### Table of volume per atom, effective electron mass and lattice parameter c for crystals of space group C2

Calculations with rev-vdW-DF2 in VASP gave the volume per atom, effective electron mass and lattice parameter c of 8 crystals of space group C2, which are listed in the table.

```json
[
  {"crystal": "CoIrCl6", "volume per atom (Å³)": 21.0, "electron mass (mₑ)": 2.328, "c (Å)": 5.8950},
  {"crystal": "V2Sn3O8", "volume per atom (Å³)": 15.5, "electron mass (mₑ)": 1.581, "c (Å)": 7.4439},
  {"crystal": "MnGeP2Se6", "volume per atom (Å³)": 24.4, "electron mass (mₑ)": 1.489, "c (Å)": 7.0206},
  {"crystal": "Al3B5N8", "volume per atom (Å³)": 8.8, "electron mass (mₑ)": 0.996, "c (Å)": 5.4727},
  {"crystal": "MgSnP2S6", "volume per atom (Å³)": 22.7, "electron mass (mₑ)": 0.884, "c (Å)": 6.8373},
  {"crystal": "CrAgP2Se6", "volume per atom (Å³)": 23.2, "electron mass (mₑ)": 0.831, "c (Å)": 6.9684},
  {"crystal": "PtSnP2Se6", "volume per atom (Å³)": 26.2, "electron mass (mₑ)": 0.552, "c (Å)": 7.0398},
  {"crystal": "Se2S", "volume per atom (Å³)": 24.5, "electron mass (mₑ)": 0.203, "c (Å)": 4.9326}
]
```

CoIrCl6 came out with the largest effective electron mass (2.328 mₑ), while Se2S had the smallest (0.203 mₑ). A larger volume per atom tended to go with a smaller effective electron mass in this table.

An example that did not follow was CoIrCl6 against Al3B5N8. The volume per atom was 21.0 Å³ for CoIrCl6 and 8.8 Å³ for Al3B5N8, yet the effective electron mass of CoIrCl6 (2.328 mₑ) was larger than that of Al3B5N8 (0.996 mₑ). MnGeP2Se6 compared with MgSnP2S6 is an exception too. Although the volume per atom of MnGeP2Se6 is larger (24.4 Å³ against 22.7 Å³), its effective electron mass is larger: 1.489 mₑ against 0.884 mₑ. The 4 crystals that contain selenium averaged 0.769 mₑ in effective electron mass, while all other crystals averaged 1.447 mₑ. MnGeP2Se6 and Se2S had nearly the same volume per atom (24.4 Å³ and 24.5 Å³) but clearly different effective electron masses (1.489 mₑ and 0.203 mₑ).

Calculations of this kind do not show whether a crystal can be made, and some of the crystals here exist only on paper.